The table below lists the minimum optical phonon frequency and Young's modulus of 19 crystals of four elements, all calculated with PET-OMAD-S in UPET 0.3.1.

```json
[
  {"crystal": "ZrTi4Nb3N8 (R3m)", "min. optical phonon at Γ (cm⁻¹)": 76, "Young's modulus (GPa)": 362},
  {"crystal": "YSc3GaN5 (Cm)", "min. optical phonon at Γ (cm⁻¹)": 90, "Young's modulus (GPa)": 261},
  {"crystal": "Ba2Hf2SiCl5 (Immm)", "min. optical phonon at Γ (cm⁻¹)": -58, "Young's modulus (GPa)": 24},
  {"crystal": "InBPN (R3m)", "min. optical phonon at Γ (cm⁻¹)": 135, "Young's modulus (GPa)": 166},
  {"crystal": "AlGa5PN5 (P3m1)", "min. optical phonon at Γ (cm⁻¹)": 62, "Young's modulus (GPa)": 205},
  {"crystal": "Al4Ga2P5N (P3m1)", "min. optical phonon at Γ (cm⁻¹)": 48, "Young's modulus (GPa)": 102},
  {"crystal": "Al6SbAs4P (R3)", "min. optical phonon at Γ (cm⁻¹)": 62, "Young's modulus (GPa)": 89},
  {"crystal": "Si3GeSnC3 (R3m)", "min. optical phonon at Γ (cm⁻¹)": 88, "Young's modulus (GPa)": 198},
  {"crystal": "Mg2ZnPbTe4 (Cm)", "min. optical phonon at Γ (cm⁻¹)": 30, "Young's modulus (GPa)": 24},
  {"crystal": "HfTa4WC6 (P3m1)", "min. optical phonon at Γ (cm⁻¹)": 62, "Young's modulus (GPa)": 407},
  {"crystal": "V4AgBiO12 (P-1)", "min. optical phonon at Γ (cm⁻¹)": 60, "Young's modulus (GPa)": 63},
  {"crystal": "MgBeCdS3 (P3m1)", "min. optical phonon at Γ (cm⁻¹)": 43, "Young's modulus (GPa)": 55},
  {"crystal": "TaMoSi2Ge2 (Cm)", "min. optical phonon at Γ (cm⁻¹)": 146, "Young's modulus (GPa)": 298},
  {"crystal": "InB2SbP2 (P3m1)", "min. optical phonon at Γ (cm⁻¹)": 74, "Young's modulus (GPa)": 124},
  {"crystal": "SrZnPdSi2 (I-4m2)", "min. optical phonon at Γ (cm⁻¹)": 92, "Young's modulus (GPa)": 129},
  {"crystal": "Ti3Al2W3C4 (P3m1)", "min. optical phonon at Γ (cm⁻¹)": 55, "Young's modulus (GPa)": 315},
  {"crystal": "Al2InAsP2 (P3m1)", "min. optical phonon at Γ (cm⁻¹)": 54, "Young's modulus (GPa)": 88},
  {"crystal": "Ag6AsPS8 (Pm)", "min. optical phonon at Γ (cm⁻¹)": 28, "Young's modulus (GPa)": 41},
  {"crystal": "Ga2In4Sb5As (P3m1)", "min. optical phonon at Γ (cm⁻¹)": 23, "Young's modulus (GPa)": 55}
]
```

In general, the minimum optical phonon frequency is higher where the Young's modulus is higher, with some exceptions. A case that does not fit is that of HfTa4WC6 and InBPN. The Young's modulus is 407 GPa for HfTa4WC6 and 166 GPa for InBPN, and the minimum optical phonon frequency is 62 cm⁻¹ and 135 cm⁻¹, so the crystal with the higher Young's modulus here has the lower minimum optical phonon frequency. The highest minimum optical phonon frequency in the table belongs to TaMoSi2Ge2 (146 cm⁻¹), while Ba2Hf2SiCl5 has the lowest (-58 cm⁻¹). By convention, the table gives imaginary phonon frequencies as negative values. When a structure has an imaginary frequency, it is not stable in that form.